The table below lists the maximum gap near the Fermi level, maximum atomic spin moment, distance to the site's neighbours and change in volume per atom of 6 point defects in crystals that contain hafnium, all calculated with r2SCAN in VASP.

| crystal | crystal structure | defect | max. gap near the Fermi level (eV) | max. spin moment of an atom (μB) | mean distance to neighbours (Å) | change in volume (%) |
|---|---|---|---|---|---|---|
| HfSiO4 | I4_1/amd | Br-doped, cell of 36 atoms | 2.64 | 0.241 | 2.4385 | 4.1 |
| HfO2 | Pca2_1 | 25% Y | 4.62 | 0.248 | 2.2955 | 5.7 |
| ZrHfO4 | Pc | 6.25% N | 2.87 | 0.510 | 2.2418 | 0.6 |
| HfTiO4 | P2_12_12 | Nb-doped, cell of 24 atoms | 3.11 | 0.370 | 2.0144 | 1.9 |
| HfSnO4 | P-4m2 | V-doped, cell of 24 atoms | 1.31 | 0.965 | 1.8770 | -2.2 |
| ZrHfGe2O8 | I-4 | Ga-doped, cell of 24 atoms | 4.64 | 0.112 | 1.8602 | 0.9 |

The distance to the site's neighbours and the change in volume per atom tend to rise together: a larger distance to the site's neighbours mostly goes with a larger change in volume per atom. The trend does not hold for Br-doped HfSiO4 and HfO2 with 25% Y. Although the distance to the site's neighbours of Br-doped HfSiO4 is larger (2.4385 Å against 2.2955 Å), its change in volume per atom of 4.1 % is smaller than the 5.7 % of HfO2 with 25% Y. Of the crystals listed, HfO2 with 25% Y has the largest change in volume per atom (5.7 %) and V-doped HfSnO4 the smallest (-2.2 %).